**Point defects in crystals that contain oxygen compared by change in volume per atom, distance to the site's neighbours and maximum gap near the Fermi level**

I ran PBE calculations in Quantum ESPRESSO for 20 point defects in crystals that contain oxygen, and the table collects the resulting change in volume per atom, distance to the site's neighbours and maximum gap near the Fermi level.

\begin{tabular}{lrrrrr}
\hline
crystal & crystal structure & defect & change in volume (\%) & mean distance to neighbours (Å) & max. gap near the Fermi level (eV) \\
\hline
ScGaCu2O4 & P-3m1 & Zn-doped, cell of 32 atoms & 0.9 & 2.1455 & 1.47 \\
Mg2Zn3O5 & R3m & N-doped, cell of 30 atoms & 0.1 & 1.9799 & 0.95 \\
HfO2 & P2\_1/c & 12.5\% N & 1.9 & 2.2722 & 2.86 \\
Cu2O & Pn-3m & Pb-doped, cell of 24 atoms & 5.8 & 2.4124 & 0.67 \\
Zn4SO3 & P-43m & F-doped, cell of 32 atoms & 2.1 & 2.2930 & 0.44 \\
LaCuSO & Cmme & 25\% Mg, +0.5\% biaxial strain in the (110) plane & 2.6 & 2.4572 & 1.91 \\
LiCoO2 & R-3m & Cl-doped, cell of 28 atoms & 5.4 & 2.2587 & 0.68 \\
NbBiO4 & P2/c & Zr-doped, cell of 24 atoms & 2.4 & 2.1227 & 2.21 \\
SrZrO3 & cubic perovskite & 16.7\% N & 2.1 & 2.1546 & 2.01 \\
KNbO3 & R3m & 4.76\% Cl & 3.1 & 2.5486 & 1.63 \\
MgZn2O3 & Cm & In-doped, cell of 36 atoms & 2.4 & 2.1077 & 1.28 \\
Ba2LaNbO6 & C2/m & 16.7\% F & 2.9 & 2.3599 & 3.16 \\
Y2O3 & Ia-3 & Sc-doped, cell of 40 atoms & -1.3 & 2.1821 & 4.11 \\
ZnO & wurtzite & S-doped, cell of 36 atoms & 2.8 & 2.2622 & 0.74 \\
Li2NbBiO6 & R-3 & Zr-doped, cell of 40 atoms & 1.4 & 2.0894 & 1.15 \\
Si3GeO8 & P2/m & 8.33\% B & 0.9 & 1.9529 & 3.40 \\
LuY2ScO6 & P3m1 & F-doped, cell of 30 atoms & 1.2 & 2.3268 & 3.92 \\
ZrTi3O8 & C222 & Nb-doped, cell of 36 atoms & 1.2 & 1.9914 & 2.35 \\
Mg3Zn2CdO6 & P3m1 & Bi-doped, cell of 36 atoms & 4.4 & 2.2994 & 0.47 \\
MgZnO2 & P3m1 & 12.5\% N & 0.1 & 2.0269 & 0.65 \\
\hline
\end{tabular}

The distances to the site's neighbours range from 1.9529 Å for Si3GeO8 with 8.33% B up to 2.5486 Å for KNbO3 with 4.76% Cl. I see a general tendency for the change in volume per atom to be larger when the distance to the site's neighbours is larger. It is a tendency, not a law. F-doped LuY2ScO6 and Zr-doped NbBiO4 break the pattern. With 2.3268 Å, F-doped LuY2ScO6 has the larger distance to the site's neighbours (against 2.1227 Å for Zr-doped NbBiO4), while its change in volume per atom of 1.2 % is smaller than the 2.4 % of Zr-doped NbBiO4. Splitting the table in two, I get a mean distance to the site's neighbours of 2.3384 Å for the 3 crystals that contain copper and of 2.1899 Å for the rest. HfO2 with 12.5% N and Cl-doped LiCoO2 have almost the same distance to the site's neighbours, 2.2722 Å and 2.2587 Å, but clearly different changes in volume per atom: 1.9 % and 5.4 %.